The minimum direct gaps of 10 crystals of space group Cmmm that contain oxygen were computed with G0W0@PBE in VASP 6.6.1. The table collects the results. We took the structures from earlier relaxations with PBEsol. The column for mean atomic mass is derived from the formula alone.

| crystal | mean atomic mass (u) | minimum direct gap (eV) |
|---|---|---|
| BaSrHf2O6 | 67.8 | 5.38 |
| Si3GeO8 | 23.7 | 6.63 |
| TiSiO4 | 23.3 | 2.87 |
| HfTiO4 | 48.4 | 3.90 |
| SnSiO4 | 35.1 | 4.19 |
| NbBiO4 | 61.0 | 2.06 |
| Si3CO8 | 18.7 | 4.15 |
| YTaO4 | 55.6 | 4.28 |
| YNbO4 | 41.0 | 3.91 |
| TaBiO4 | 75.7 | 2.56 |

- In this set, the minimum direct gap does not follow the mean atomic mass in any clear way.
- With almost equal mean atomic masses (23.7 u and 23.3 u), Si3GeO8 and TiSiO4 still differ in minimum direct gap: 6.63 eV against 2.87 eV.
- Of all entries, Si3GeO8 has the largest minimum direct gap (6.63 eV). NbBiO4 has the smallest (2.06 eV).